Calculations with PBE in VASP were carried out for 11 crystals of four elements, and the resulting volume per atom, formation energy and net spin moment per atom are tabulated below. It should be kept in mind that the mean atomic mass depends only on the formula and is not a computed result.

| crystal | volume per atom (Å³) | formation energy (eV/atom) | net moment per atom (μB) | mean atomic mass (u) |
|---|---|---|---|---|
| MnB12AsC (Ima2) | 8.3 | −0.013 | 0.3 | 18.11 |
| AlGaFe4Co6 (I4/mmm) | 11.6 | −0.189 | 1.6 | 56.14 |
| Fe2SnPbO6 (R3) | 12.4 | −1.268 | 0.0 | 53.36 |
| MgCo6As3P (P-6m2) | 12.5 | −0.401 | 0.0 | 57.60 |
| Ce2ZrCoO6 (Fm-3m) | 12.6 | −2.623 | 0.3 | 52.64 |
| BaFe9As2P3 (P6_3/mmc) | 14.0 | −0.417 | 0.8 | 58.85 |
| VCo2MoSi2 (Fmm2) | 14.0 | −0.156 | 0.0 | 53.49 |
| SrFeCu9P4 (C2/m) | 14.0 | −0.248 | 0.1 | 55.95 |
| LuAl2In2Ni (Cmcm) | 19.6 | −0.262 | 0.0 | 86.21 |
| Zr6Hf4Cr3Ge (P6_3/mmc) | 20.2 | −0.026 | 0.0 | 106.42 |
| Rb2KCoPb4 (Pmmn) | 40.1 | 0.019 | 0.2 | 137.22 |

A tendency can be seen in the table: where the volume per atom is larger, the mean atomic mass is usually higher too. The trend does not hold for Ce2ZrCoO6 and AlGaFe4Co6: although Ce2ZrCoO6 has the larger volume per atom of the two (12.6 Å³ against 11.6 Å³), its mean atomic mass of 52.64 u is lower than the 56.14 u of AlGaFe4Co6. At one end of the range lies Rb2KCoPb4, whose volume per atom of 40.1 Å³ is the largest in the table. At the other end lies MnB12AsC, with 8.3 Å³.